# Computed values for crystals of space group F-43m that contain germanium: net spin moment per atom and lattice parameter a

Calculations with HSE06 in the unnamed code give the net spin moment per atom and lattice parameter a of the 6 crystals of space group F-43m that contain germanium listed in the table below. Unlike the other columns, the mean atomic mass needs no calculation. The formula gives it.

| crystal | net moment per atom (μB) | a (Å) | mean atomic mass (u) |
|---|---|---|---|
| MnCoAuGe | 1.62 | 6.28 | 95.9 |
| MnCoPtGe | 1.50 | 6.07 | 95.4 |
| MnCoIrGe | 1.29 | 5.96 | 94.7 |
| MnCoRhGe | 1.32 | 5.95 | 72.4 |
| FeCoRuGe | 1.25 | 5.87 | 72.1 |
| Fe2CoGe | 1.79 | 5.79 | 60.8 |

Which crystal has the largest lattice parameter a? It is MnCoAuGe, at 6.28 Å. The smallest belongs to Fe2CoGe, at 5.79 Å. Sort the crystals by lattice parameter a. Then sort them by mean atomic mass. You get exactly the same order. There is no exception in this table. The lattice parameter a of MnCoIrGe is 5.96 Å. That of MnCoRhGe is 5.95 Å, almost the same. The mean atomic mass values are 94.7 u and 72.4 u. These differ clearly.